Listed below are 8 films with (010) faces that contain arsenic with their surface energy, band gap and density of states near the Fermi level. All values were calculated with r2SCAN in the unnamed code.

```
crystal        crystal structure    film  surface energy (J/m²)  band gap (eV)  DOS within 0.2 eV of the Fermi level (states/eV per atom)
GaCoCuAs(010)             Pmn2_1  17.3 Å                   1.74           0.00                                                      0.468
Nb2AsP(010)                 Imm2   6.9 Å                   2.52           0.00                                                      0.518
GaNiPdAs(010)             Pmn2_1  16.9 Å                   1.37           0.00                                                      0.428
Nb4As3P(010)                  Cm   5.1 Å                   2.51           0.00                                                      0.687
MoAs2(010)                  C2/m   4.9 Å                   1.50           0.00                                                      0.591
TaAsP(010)                  C2/m   6.7 Å                   1.86           0.00                                                      0.345
VCrAs2(010)               Pmc2_1  12.3 Å                   2.22           0.00                                                      0.617
Sc6As2S(010)                C2/m   5.6 Å                   1.45           0.00                                                      1.022
```

In this table, the density of states near the Fermi level does not follow the surface energy in any clear way.